## Summary of minimum optical phonon frequency and volume per atom across crystals of two elements

Below are minimum optical phonon frequency and volume per atom of 8 crystals of two elements. All values come from PBEsol calculations run in Quantum ESPRESSO 7.5.

| crystal | min. optical phonon at Γ (cm⁻¹) | volume per atom (Å³) |
|---|---|---|
| Na2O (Pn-3m) | -30.7 | 20.97 |
| MnSe (NiAs type) | 141.4 | 17.50 |
| NbP (NiAs type) | 157.6 | 15.73 |
| Sc2O3 (P-3m1) | 187.1 | 10.81 |
| Be5Pt (F-43m) | 282.0 | 8.73 |
| ZrV2 (cubic Laves) | 127.7 | 15.91 |
| Al3Cu5 (Cmmm) | 66.6 | 12.36 |
| TiO2 (P3_221) | 23.0 | 19.66 |

The volume per atom tends to fall as the minimum optical phonon frequency rises, with some exceptions. The comparison between MnSe and Al3Cu5 breaks the pattern. The minimum optical phonon frequency is 141.4 cm⁻¹ for MnSe and 66.6 cm⁻¹ for Al3Cu5, but the volume per atom of MnSe, 17.50 Å³, is larger than the 12.36 Å³ found for Al3Cu5. The 3 crystals that contain oxygen have a mean minimum optical phonon frequency of 59.8 cm⁻¹. The others average 155.1 cm⁻¹.

Where the table gives a negative frequency, the mode is imaginary. This form of the structure is thus not stable.